For 16 crystals of three elements, the table reports the density and mean nearest-neighbour distance. These are calculated values: VASP was used with PBE+D3(BJ) throughout. The column with the mean atomic mass is derived from the formula of each crystal rather than calculated.

\begin{tabular}{lrrr}
\hline
crystal & density (g/cm³) & mean nearest-neighbour distance (Å) & mean atomic mass (u) \\
\hline
Ta2Se4S (Cm) & 7.701 & 2.5072 & 101.4 \\
GaCuI4 (P2/m) & 5.858 & 2.8077 & 106.8 \\
PbBi6S10 (R-3m) & 6.820 & 2.7959 & 104.8 \\
Cd2SeS (P-4m2) & 5.186 & 2.5739 & 84.0 \\
Al3InP4 (I-42m) & 3.101 & 2.3802 & 40.0 \\
Sb2S2O (P4/nmm) & 5.461 & 2.4246 & 64.7 \\
K3BrCl2 (P-6m2) & 2.292 & 3.1724 & 44.7 \\
SiSeS (Pbcm) & 3.042 & 2.1929 & 46.4 \\
TiNbS4 (C2/m) & 4.116 & 2.4251 & 44.8 \\
Bi3TeSe2 (P-3m1) & 8.270 & 2.9726 & 152.1 \\
Ti2CS2 (I4/mmm) & 3.444 & 2.2268 & 34.4 \\
MgSnO2 (P4/nmm) & 5.028 & 2.0612 & 43.8 \\
Mg3SeS2 (P-3m1) & 3.324 & 2.6079 & 36.0 \\
ScSb3Te6 (R3m) & 6.344 & 2.9745 & 117.6 \\
VTeS (P-3m1) & 5.775 & 2.4510 & 70.2 \\
TaSn2Se6 (P-3m1) & 6.831 & 2.6794 & 99.1 \\
\hline
\end{tabular}

The highest density in the table belongs to Bi3TeSe2, at 8.270 g/cm³. The lowest belongs to K3BrCl2, at 2.292 g/cm³. Looking at the mean atomic mass and the density side by side, the two tend to rise together. Not every pair follows the trend. K3BrCl2, whose mean atomic mass is higher than that of Ti2CS2 (44.7 u versus 34.4 u), has a density of 2.292 g/cm³, which is lower than the 3.444 g/cm³ found for Ti2CS2. The lower density of K3BrCl2 comes from the space its atoms take up. The volume per atom is 32.4 Å³, against 16.6 Å³ for Ti2CS2, which more than offsets the heavier atoms. GaCuI4 and TaSn2Se6 also go against the tendency. Of the two, GaCuI4 has the higher mean atomic mass (106.8 u versus 99.1 u), and still its density is lower, with 5.858 g/cm³ for GaCuI4 against 6.831 g/cm³ for TaSn2Se6. GaCuI4 is less dense than TaSn2Se6 even though its atoms are heavier. The reason is that they take up more room, with a volume per atom of 30.3 Å³ against 24.1 Å³. Among the crystals, 3 contain tellurium. Their mean density is 6.796 g/cm³, compared with 4.785 g/cm³ for the others.